**Calculated band gaps for crystals of 5 elements**

For this part of the report, 9 crystals of 5 elements were calculated with r2SCANh in VASP 6.6.1, and their band gaps are given in the table. Before these calculations, all structures had been relaxed with r2SCAN. The mean atomic mass in the table was not a result of the calculations but followed directly from the formula of each crystal.

| crystal | mean atomic mass (u) | band gap (eV) |
|---|---|---|
| In2CuAgTe2Se2 (C2) | 102 | 0.74 |
| Ba4ZrTiSn2O12 (I4/mmm) | 56 | 3.67 |
| AlGa3InAs4P (Cm) | 68 | 1.52 |
| AlGa2In2As4P (Cm) | 73 | 1.35 |
| Mg2Zn3Cd2HgTe8 (Cm) | 106 | 1.88 |
| Cu4Hg2GeSnSe8 (Amm2) | 92 | 0.30 |
| CaZrHfPbO6 (R3m) | 61 | 4.92 |
| Na2ScPCO7 (P2_1/m) | 20 | 6.08 |
| YZn2InSi2N6 (P1) | 40 | 3.04 |

I found that a higher mean atomic mass usually went together with a smaller band gap. This did not hold for Mg2Zn3Cd2HgTe8 and AlGa2In2As4P. The mean atomic mass of Mg2Zn3Cd2HgTe8 was higher, 106 u against 73 u, yet its band gap was larger, 1.88 eV against 1.35 eV. Another exception was CaZrHfPbO6 compared with YZn2InSi2N6. With 61 u, CaZrHfPbO6 had the higher mean atomic mass (against 40 u for YZn2InSi2N6), yet we obtained a larger band gap for CaZrHfPbO6, 4.92 eV against 3.04 eV.